For 13 crystals that contain tin, the mean nearest-neighbour distance and maximum zone-centre phonon frequency without LO shift were calculated in the unnamed code at the PBEsol level and are listed below.

```
crystal              mean nearest-neighbour distance (Å)  max. phonon at Γ, no LO shift (cm⁻¹)
AgSn3 (I4/mmm)                                     3.188                                124.82
SnTe2 (Fd-3m)                                      2.976                                136.68
Al7Sn (P4/mmm)                                     2.854                                308.93
La2Ni2Sn (P4/mbm)                                  2.760                                146.99
AuSnSb (Pmn2_1)                                    2.716                                167.11
NiSnSb (Pmn2_1)                                    2.532                                245.43
ZnSnAs2 (I-42d)                                    2.492                                238.57
BaSrHfSnO6 (P4/nmm)                                2.218                                832.06
Zr2TiSn3O9 (Amm2)                                  2.004                                752.33
Si3GeSnC3 (R3m)                                    1.955                                812.53
SnO2 (C222_1)                                      1.936                                911.27
WSnO5 (Pm)                                         1.891                                876.93
Si3SnO8 (P3m1)                                     1.632                               1204.89
```

By and large, maximum zone-centre phonon frequency without LO shift decreases as mean nearest-neighbour distance increases across these crystals. Against the tendency, Al7Sn shows a larger mean nearest-neighbour distance than AuSnSb (2.854 Å vs. 2.716 Å), while its maximum zone-centre phonon frequency without LO shift is higher (308.93 cm⁻¹ vs. 167.11 cm⁻¹). At the top of the mean nearest-neighbour distance range sits AgSn3 with 3.188 Å. At the bottom is Si3SnO8 with 1.632 Å.